This table holds the band gap, Debye temperature and volume per atom of 12 crystals with the zinc-blende structure, calculated with PBE+D3 in VASP.

| crystal | band gap (eV) | elastic Debye temperature (K) | volume per atom (Å³) |
|---|---|---|---|
| BN | 4.5 | 1906.18 | 5.910 |
| BP | 1.2 | 1074.47 | 11.570 |
| SnC | 0.7 | 465.21 | 16.346 |
| GaSb | 0.0 | 250.48 | 29.378 |
| GaAs | 0.3 | 327.82 | 23.251 |
| AlSb | 1.2 | 284.82 | 29.732 |
| InAs | 0.0 | 229.47 | 28.919 |
| BAs | 1.2 | 676.20 | 13.735 |
| ZnSe | 1.3 | 271.28 | 22.684 |
| AlAs | 1.5 | 384.57 | 23.125 |
| InSb | 0.0 | 191.89 | 35.569 |
| SiC | 1.4 | 1156.39 | 10.404 |

The Debye temperature ranges from 191.89 K for InSb to 1906.18 K for BN. On the whole, the volume per atom is smaller where the Debye temperature is higher.

An exception is GaAs: its Debye temperature is higher than that of ZnSe (327.82 K against 271.28 K), yet its volume per atom is larger (23.251 Å³ against 22.684 Å³). I see the same break in the pattern for AlSb compared with InAs. AlSb has a higher Debye temperature, 284.82 K to 229.47 K, while its volume per atom (29.732 Å³) is larger than that of InAs (28.919 Å³).